**The band gap and electron affinity of films with (10-10) faces that contain nitrogen**

The table below collects the band gap and electron affinity of 11 films with (10-10) faces that contain nitrogen, all of them calculated with HSE06 in VASP. Before these calculations were made, the structures had been relaxed with a different method, PBEsol.

```
crystal,crystal structure,film,band gap (eV),electron affinity (eV)
BN(10-10),wurtzite,4.4 Å,5.53,1.0
Al5GaN6(10-10),–,"9 Å, Al at the surface",4.09,2.6
AlN(10-10),wurtzite,8.1 Å,3.75,2.7
Sc2Al3GaN6(10-10),–,"9 Å, Sc at the surface",2.89,1.6
Al3GaIn2N6(10-10),–,"9 Å, In at the surface",2.19,3.6
Sc5AlN6(10-10),P31m,5.4 Å,1.78,1.8
Al4As3N(10-10),–,"14 Å, N at the surface",1.65,3.6
ScAlN2(10-10),R-3m,4.4 Å,1.09,2.9
InN(10-10),wurtzite,12.3 Å,0.91,4.8
Sn3N4(10-10),P6_3/m,7.6 Å,0.42,6.0
GaInN2(10-10),R-3m,5.4 Å,0.25,4.6
```

Among these crystals the band gap is largest for BN(10-10), at 5.53 eV, and smallest for GaInN2(10-10), at 0.25 eV. The electron affinity broadly moves against the band gap, so that crystals whose band gap is larger tend to have an electron affinity that is smaller.

The tendency does not hold everywhere. Compared with Sc2Al3GaN6(10-10), Al5GaN6(10-10) has the larger band gap (4.09 eV against 2.89 eV) but an electron affinity that is larger, 2.6 eV against 1.6 eV. The comparison of AlN(10-10) with Sc5AlN6(10-10) also runs against the trend. With a band gap of 3.75 eV, AlN(10-10) exceeds the 1.78 eV of Sc5AlN6(10-10) and thus has the larger band gap, but its electron affinity (2.7 eV) is larger than the value of 1.8 eV obtained for Sc5AlN6(10-10). Averaged over the 3 crystals that contain indium, the band gap comes to 1.12 eV, compared with 2.65 eV for the remainder.